# Density and mean nearest-neighbour distance of crystals that contain bismuth

Below are density and mean nearest-neighbour distance for 13 crystals that contain bismuth. The values come from PBEsol calculations run in VASP 6.6.1. Unlike the other columns, the mean atomic mass needs no calculation. The formula fixes it.

```
crystal            mean atomic mass (u)  density (g/cm³)  mean nearest-neighbour distance (Å)
Li2BiAsO6 (R3)                    39.38              5.9                                 1.93
FeNiBi2O6 (R3)                    62.85              9.2                                 2.00
In3BiO6 (R3)                      64.94              7.9                                 2.16
TaBi2SbO8 (Cm)                    70.72              8.6                                 2.02
InBi2N3 (Immm)                    95.80             10.4                                 2.38
Al2BiSb (P-4m2)                   96.18              5.2                                 2.70
In4BiSbP2 (Pmm2)                 106.50              5.8                                 2.66
Ba6BiAsN2 (Fm-3m)                113.59              6.0                                 2.93
Au3BiSe4 (C2/m)                  139.47             10.3                                 2.62
Si3Bi5 (Pm-3m)                   141.14              8.6                                 3.00
Cs3Bi2 (C2/c)                    163.34              5.5                                 3.50
PtBi (NiAs type)                 202.03             14.8                                 2.81
PbBi5 (P-62m)                    208.68             11.5                                 3.46
```

As a rule, where the mean nearest-neighbour distance is larger, the mean atomic mass is higher too. The tendency does not always hold. For Al2BiSb, the mean nearest-neighbour distance is larger than for Au3BiSe4 (2.70 Å against 2.62 Å), and still its mean atomic mass is lower (96.18 u against 139.47 u). 3.50 Å for Cs3Bi2 is the largest mean nearest-neighbour distance listed. The smallest is 1.93 Å, for Li2BiAsO6.